Crystals that contain germanium: density and volume per atom

Calculations with MACE-MPA-0 in MACE supplied the density and volume per atom for the 9 crystals that contain germanium listed here. Unlike the other columns, the mean atomic mass was not calculated but derived from each formula.

```
crystal            density (g/cm³)  volume per atom (Å³)  mean atomic mass (u)
GeSn3O8 (R3m)                 2.78                 27.66                    46
Si6GeSn (P3m1)                3.31                 22.56                    45
HfSi4Ge4C (R3m)               5.12                 19.24                    59
ScInGeSe4 (I-4m2)             5.26                 24.72                    78
MgGe2SnSb4 (Cm)               6.06                 26.57                    97
Si3GePb2C6 (P31m)             6.52                 13.66                    54
Co3NiSi3Ge (Pm)               6.71                 12.14                    49
MnCo2Ge (Heusler)             8.63                 11.80                    61
GeSnPb7C7 (P3m1)              8.96                 19.99                   108
```

A larger volume per atom usually goes along with a lower density, although the pattern is not strict. The trend fails for MgGe2SnSb4 against Si6GeSn: MgGe2SnSb4 leads in volume per atom (26.57 Å³ against 22.56 Å³), but its density is higher (6.06 g/cm³ against 3.31 g/cm³). Density is the mean atomic mass divided by the volume per atom. For MgGe2SnSb4 the mean atomic mass is 97 u, while for Si6GeSn it is 45 u, and this difference more than compensates for the larger volume per atom of MgGe2SnSb4, making it the denser crystal. Separating out the 4 crystals that contain tin gives an average volume per atom of 24.20 Å³ for this group and 16.31 Å³ for all others.